# Crystals that contain molybdenum: density, longitudinal speed of sound and maximum zone-centre phonon frequency without LO shift

The table lists the density, longitudinal speed of sound and maximum zone-centre phonon frequency without LO shift of 8 crystals that contain molybdenum. All values were calculated with PET-OMat-S in UPET.

| crystal | structure | density (g/cm³) | longitudinal speed of sound (km/s) | max. phonon at Γ, no LO shift (cm⁻¹) |
|---|---|---|---|---|
| NbMo | Cmm2 | 9.2 | 5.537 | 235.1 |
| Ni3PtMo4 | P4/mmm | 11.4 | 5.572 | 221.0 |
| Ru2WMo | P4/mmm | 13.4 | 5.627 | 204.5 |
| Nb3AlNiMo3 | Pmm2 | 8.4 | 5.822 | 336.8 |
| Al5Ru3Mo3 | Cm | 7.3 | 5.936 | 364.2 |
| Ta5MoC6 | C2/m | 13.4 | 6.471 | 672.6 |
| NbMoSi2Ge2 | F222 | 7.2 | 6.577 | 350.4 |
| TaVMo2P4 | Pmm2 | 7.8 | 6.744 | 413.2 |

No crystal in the table has a longitudinal speed of sound above that of TaVMo2P4, which is 6.744 km/s. No crystal has one below that of NbMo, which is 5.537 km/s. Crystals with a higher maximum zone-centre phonon frequency without LO shift mostly have a higher longitudinal speed of sound as well. Not every pair follows the trend. For NbMo, the maximum zone-centre phonon frequency without LO shift is 235.1 cm⁻¹ and the longitudinal speed of sound is 5.537 km/s. For Ru2WMo, they are 204.5 cm⁻¹ and 5.627 km/s. So NbMo has the higher maximum zone-centre phonon frequency without LO shift but the lower longitudinal speed of sound.